## Table of outward shift of the neighbours, defect formation energy and density of states near the Fermi level for point defects in crystals that contain tungsten

Ran 10 point defects in crystals that contain tungsten in VASP 6.6.1 with r2SCAN. The table lists the resulting outward shift of the neighbours, defect formation energy and density of states near the Fermi level.

\begin{tabular}{lrrrrr}
\hline
crystal & crystal structure & defect & mean outward shift of neighbours (Å) & defect formation energy (eV) & DOS within 0.4 eV of the Fermi level (states/eV per atom) \\
\hline
WSnO4 & I4\_1md & Sn vacancy, cell of 23 atoms & 0.13 & -0.309 & 0.37 \\
TaW2N3 & R32 & Ta vacancy, cell of 23 atoms & 0.05 & -0.516 & 0.30 \\
W3MoSi8 & P2/m & W-on-Si antisite (site 3 of 4), cell of 24 atoms & 0.02 & 4.038 & 0.31 \\
W2MoSi6 & Fmmm & Si vacancy (next to 3 Mo, 5 Si and 2 W), cell of 26 atoms & 0.01 & 2.805 & 0.33 \\
WMoSi3Ge & P4mm & Mo-on-W antisite, cell of 24 atoms & 0.00 & -0.496 & 0.12 \\
TiAlWC & P-6m2 & Al vacancy (next to 6 Al and 6 W), cell of 31 atoms & -0.01 & 2.148 & 0.44 \\
Ta2W & P4/mmm & W-on-Ta antisite (next to 8 Ta), cell of 24 atoms & -0.03 & -0.204 & 0.84 \\
TiNbW2Si4 & Pmm2 & W vacancy (next to 6 Si, 4 Ti and 2 W), cell of 31 atoms & -0.04 & 1.462 & 0.49 \\
TaNbW2 & Pmmm & Nb vacancy, cell of 31 atoms & -0.08 & 3.789 & 0.71 \\
TiWN2 & P3m1 & N vacancy (next to 3 Ti and 1 W), cell of 31 atoms & -0.16 & 2.260 & 0.52 \\
\hline
\end{tabular}

Where the density of states near the Fermi level is higher, the outward shift of the neighbours is mostly smaller. Not all pairs follow. For the Sn vacancy in WSnO4, density of states near the Fermi level is 0.37 states/eV per atom and outward shift of the neighbours is 0.13 Å. For the Mo-on-W antisite in WMoSi3Ge, density of states near the Fermi level is 0.12 states/eV per atom and outward shift of the neighbours is 0.00 Å. So the higher density of states near the Fermi level comes with the larger outward shift of the neighbours here. A further exception is the W-on-Ta antisite in Ta2W versus the N vacancy in TiWN2. The W-on-Ta antisite in Ta2W has density of states near the Fermi level 0.84 states/eV per atom and outward shift of the neighbours -0.03 Å. The N vacancy in TiWN2 has density of states near the Fermi level 0.52 states/eV per atom and outward shift of the neighbours -0.16 Å. The higher density of states near the Fermi level goes with the larger outward shift of the neighbours here too. The 3 crystals that contain titanium average -0.07 Å in outward shift of the neighbours. The others average 0.01 Å. For outward shift of the neighbours, the Sn vacancy in WSnO4 is at the top with 0.13 Å and the N vacancy in TiWN2 at the bottom with -0.16 Å. Only neutral defects are considered. Atoms are exchanged with the pure elements.